## Data on minimum optical phonon frequency, density, elastic constant C44 and elastic constant C11 for crystals that contain ruthenium

Using UPET with PET-OMat-S, we calculated the minimum optical phonon frequency, density, elastic constant C44 and elastic constant C11 of 9 crystals that contain ruthenium, and the results are collected in the table.

| crystal | structure | min. optical phonon at Γ (cm⁻¹) | density (g/cm³) | C44 (GPa) | C11 (GPa) |
|---|---|---|---|---|---|
| CoPtRu2Si8 | R3m | 54.3 | 6.3 | 51.5 | 205.2 |
| Ti3AlRu2 | P4/mmm | 116.1 | 6.8 | 82.2 | 258.2 |
| Ti2Ru2CN | I-4m2 | 41.3 | 7.6 | 54.3 | 384.1 |
| AlCoCuRu | P4mm | 168.6 | 8.4 | 131.0 | 192.4 |
| CoNi2Ru | F-43m | 172.1 | 9.7 | 127.8 | 137.8 |
| Ru4Ge3Sn | R3 | 95.7 | 10.0 | 62.2 | 252.5 |
| NiRu11 | P-6m2 | 41.7 | 11.9 | 138.7 | 512.6 |
| Ga2IrRu | P4/mmm | 81.2 | 12.8 | 79.9 | 338.5 |
| NiCuIrRu | F-43m | 139.8 | 13.2 | 106.8 | 150.6 |

In general, a higher minimum optical phonon frequency goes with a lower elastic constant C11 in this table. For Ti3AlRu2 (minimum optical phonon frequency 116.1 cm⁻¹, elastic constant C11 258.2 GPa) and CoPtRu2Si8 (minimum optical phonon frequency 54.3 cm⁻¹, elastic constant C11 205.2 GPa), the tendency fails: the higher minimum optical phonon frequency belongs to Ti3AlRu2, yet its elastic constant C11 is higher. Averaged over the 3 crystals that contain cobalt, the elastic constant C11 is 178.5 GPa. For the rest, it is 316.1 GPa.